### Calculated defect formation energy, gap between filled and empty levels, maximum shift of a host atom and outward shift of the neighbours of point defects in crystals that contain tin

For 8 point defects in crystals that contain tin, the defect formation energy, gap between filled and empty levels, maximum shift of a host atom and outward shift of the neighbours were calculated with r2SCAN+rVV10 in the unnamed plane-wave code, and the results are collected in the following table.

```json
[
  {"crystal": "PtSn2Se3S3", "crystal structure": "Cm", "defect": "Se-on-S antisite (site 2 of 3), cell of 36 atoms", "defect formation energy (eV)": 0.2, "gap between filled and empty levels (eV)": 1.2, "max. shift of a host atom (Å)": 0.025, "mean outward shift of neighbours (Å)": 0.023},
  {"crystal": "Ge4SnTe4Se", "crystal structure": "R3m", "defect": "Sn-on-Ge antisite (site 2 of 4), cell of 30 atoms", "defect formation energy (eV)": -0.4, "gap between filled and empty levels (eV)": 0.6, "max. shift of a host atom (Å)": 0.116, "mean outward shift of neighbours (Å)": 0.112},
  {"crystal": "Si9Sn", "crystal structure": "R3m", "defect": "Sn-on-Si antisite (site 9 of 9), cell of 30 atoms", "defect formation energy (eV)": -0.3, "gap between filled and empty levels (eV)": 0.1, "max. shift of a host atom (Å)": 0.170, "mean outward shift of neighbours (Å)": 0.169},
  {"crystal": "PbSnS2", "crystal structure": "Amm2", "defect": "Sn-on-S antisite (1-fold site), cell of 24 atoms", "defect formation energy (eV)": 3.7, "gap between filled and empty levels (eV)": 0.0, "max. shift of a host atom (Å)": 0.224, "mean outward shift of neighbours (Å)": -0.224},
  {"crystal": "SiSnS4", "crystal structure": "P-4m2", "defect": "S vacancy (next to 2 Sn), cell of 23 atoms", "defect formation energy (eV)": 1.1, "gap between filled and empty levels (eV)": 0.1, "max. shift of a host atom (Å)": 0.237, "mean outward shift of neighbours (Å)": -0.230},
  {"crystal": "Ge3SnSe2S2", "crystal structure": "Pm", "defect": "Ge-on-Se antisite (site 1 of 3), cell of 32 atoms", "defect formation energy (eV)": 2.4, "gap between filled and empty levels (eV)": 0.1, "max. shift of a host atom (Å)": 0.251, "mean outward shift of neighbours (Å)": -0.025},
  {"crystal": "SnC", "crystal structure": "P6_3mc", "defect": "Sn-on-C antisite (site 1 of 3), cell of 48 atoms", "defect formation energy (eV)": 4.9, "gap between filled and empty levels (eV)": 0.0, "max. shift of a host atom (Å)": 0.526, "mean outward shift of neighbours (Å)": 0.333},
  {"crystal": "Si3Ge5Sn2", "crystal structure": "Imm2", "defect": "Ge vacancy (site 2 of 3), cell of 29 atoms", "defect formation energy (eV)": 2.4, "gap between filled and empty levels (eV)": 0.0, "max. shift of a host atom (Å)": 1.770, "mean outward shift of neighbours (Å)": -0.482}
]
```

Crystals with a larger maximum shift of a host atom tend to have a smaller gap between filled and empty levels. An exception is provided by the Ge-on-Se antisite in Ge3SnSe2S2 and the Sn-on-S antisite in PbSnS2. The maximum shift of a host atom is larger for the Ge-on-Se antisite in Ge3SnSe2S2, at 0.251 Å compared with 0.224 Å, yet the gap between filled and empty levels of the Ge-on-Se antisite in Ge3SnSe2S2 is larger, at 0.1 eV compared with 0.0 eV. The defect energies refer to neutral defects, with atoms exchanged with the pure elements.